# Computed density, formation energy, density of states near the Fermi level and mean nearest-neighbour distance of crystals that contain nickel

For 15 crystals that contain nickel, we calculated the density, formation energy, density of states near the Fermi level and mean nearest-neighbour distance with TPSS in VASP 6.6.1, and the results are collected below.

| crystal | structure | density (g/cm³) | formation energy (eV/atom) | DOS within 0.2 eV of the Fermi level (states/eV per atom) | mean nearest-neighbour distance (Å) |
|---|---|---|---|---|---|
| NiW3 | Cu3Au type | 17.3 | 0.197 | 0.78 | 2.75 |
| NiRu2 | P-62m | 11.4 | 0.118 | 1.16 | 2.58 |
| NiRh5 | P-6m2 | 11.9 | 0.071 | 1.82 | 2.61 |
| In2Ni3Au | P6/mmm | 10.0 | 0.006 | 0.80 | 2.59 |
| Ni3Pt | Cu3Au type | 13.0 | −0.061 | 1.46 | 2.56 |
| CoNiIrMo | Pmmm | 13.4 | −0.068 | 1.10 | 2.58 |
| FeNi3 | Cu3Au type | 9.0 | −0.085 | 0.73 | 2.48 |
| In5Ni4Cu | P4/m | 9.4 | −0.089 | 0.37 | 2.69 |
| Ni3S2 | R32 | 6.0 | −0.292 | 0.41 | 2.25 |
| TaCoNiIr | Pmmm | 15.6 | −0.425 | 0.48 | 2.62 |
| Ga3Ni5 | Cmmm | 9.0 | −0.427 | 0.47 | 2.45 |
| FeNiP | P-62m | 7.5 | −0.475 | 0.57 | 2.22 |
| NiPd5Ge3 | Amm2 | 10.3 | −0.532 | 0.24 | 2.48 |
| Ni5Si3 | Cmmm | 7.3 | −0.540 | 0.44 | 2.35 |
| Al4NiPt3 | R3 | 11.1 | −0.922 | 0.20 | 2.52 |

A higher formation energy tends to go with a higher density of states near the Fermi level, although not in every case. This does not hold for NiW3 and Ni3Pt. The formation energy of NiW3 is higher (0.197 eV/atom against −0.061 eV/atom), but its density of states near the Fermi level of 0.78 states/eV per atom is lower than the 1.46 states/eV per atom of Ni3Pt. Of all the entries, NiW3 comes out with the highest formation energy (0.197 eV/atom) and Al4NiPt3 with the lowest formation energy (−0.922 eV/atom).